## Gallium vacancies compared by maximum shift of a host atom and outward shift of the neighbours

Calculations with r2SCAN in VASP give the maximum shift of a host atom and outward shift of the neighbours of 15 gallium vacancies, collected in the table below.

```
crystal	crystal structure	defect	max. shift of a host atom (Å)	mean outward shift of neighbours (Å)
GaInAsP	Pm	Ga vacancy (site 2 of 3), cell of 23 atoms	0.3	-0.20
Ga3Sb2As	I-4m2	Ga vacancy (next to 4 Sb), cell of 29 atoms	0.4	-0.35
Al3Ga5As8	Cm	Ga vacancy (site 4 of 5), cell of 31 atoms	0.2	-0.13
GaAlN2	P3m1	Ga vacancy (site 2 of 2), cell of 31 atoms	0.2	0.17
GaAs	zinc blende	Ga vacancy, cell of 31 atoms	0.1	-0.14
GaIn3AsN3	P3m1	Ga vacancy, cell of 31 atoms	0.6	0.29
YGa2	P6/mmm	Ga vacancy, cell of 23 atoms	0.2	-0.21
GaP	rock salt	Ga vacancy, cell of 31 atoms	0.1	0.14
Ga5As4P	R3m	Ga vacancy (site 2 of 5), cell of 29 atoms	0.2	-0.23
AlGaAg2S4	I-4	Ga vacancy, cell of 31 atoms	0.3	-0.01
SrGa2Se4	Cccm	Ga vacancy, cell of 27 atoms	0.8	-0.17
Al3GaBiAs3	R3m	Ga vacancy, cell of 31 atoms	0.2	-0.13
Ga2Pt	antifluorite	Ga vacancy, cell of 23 atoms	0.1	0.06
ScAl2Ga3N6	Cm	Ga vacancy (site 3 of 3), cell of 35 atoms	0.2	0.18
AlGa4As5	R3m	Ga vacancy (site 4 of 4), cell of 39 atoms	0.2	-0.13
```

Whatever connection there may be between maximum shift of a host atom and outward shift of the neighbours, it does not show up in these numbers.